# Bismuth-doped crystals that contain germanium: substitution energy and maximum gap near the Fermi level

Here are the substitution energy and maximum gap near the Fermi level of 12 bismuth-doped crystals that contain germanium, as obtained from PBEsol calculations with the unnamed plane-wave code.

| crystal | crystal structure | defect | substitution energy (eV) | max. gap near the Fermi level (eV) |
|---|---|---|---|---|
| CsGeBr3 | R3m | Bi-doped, cell of 35 atoms | 0.783 | 0.4 |
| GeSn2Se5S | – | Bi-doped, sheet, cell of 27 atoms | 0.925 | 0.6 |
| Ag2GeS3 | Cmc2_1 | Bi-doped, cell of 36 atoms | 1.048 | 0.5 |
| Si5Ge7 | C2 | Bi-doped, cell of 36 atoms | 1.385 | 0.4 |
| SiGe | zinc blende | Bi-doped, cell of 54 atoms | 1.386 | 0.3 |
| CdCu2GeS4 | Pmn2_1 | Bi-doped, cell of 32 atoms | 1.473 | 0.6 |
| Ge2SnO6 | C2 | Bi-doped, cell of 36 atoms | 2.267 | 1.4 |
| Mg2GeO4 | spinel | Bi-doped, cell of 56 atoms | 3.242 | 1.6 |
| GeO2 | P3_121 | Bi-doped, cell of 27 atoms | 3.329 | 1.9 |
| ZrGeO4 | P4/nbm | Bi-doped, cell of 24 atoms | 3.609 | 2.2 |
| Si2GeO6 | C2 | Bi-doped, cell of 36 atoms | 3.701 | 3.1 |
| MgGeN2 | Pna2_1 | Bi-doped, cell of 32 atoms | 4.095 | 1.3 |

Bi-doped CsGeBr3 sits at the low end with a substitution energy of 0.783 eV, and Bi-doped MgGeN2 at the high end with 4.095 eV. There is a tendency for the substitution energy to be higher where the maximum gap near the Fermi level is larger. An exception to this is Bi-doped GeSn2Se5S compared with Bi-doped SiGe. Its maximum gap near the Fermi level is larger (0.6 eV against 0.3 eV), and still its substitution energy (0.925 eV) is lower than that of Bi-doped SiGe (1.386 eV). The 5 crystals that contain oxygen have a mean substitution energy of 3.230 eV, against 1.585 eV for the rest. All defects here are neutral. Their energies refer to atoms exchanged with the pure elements.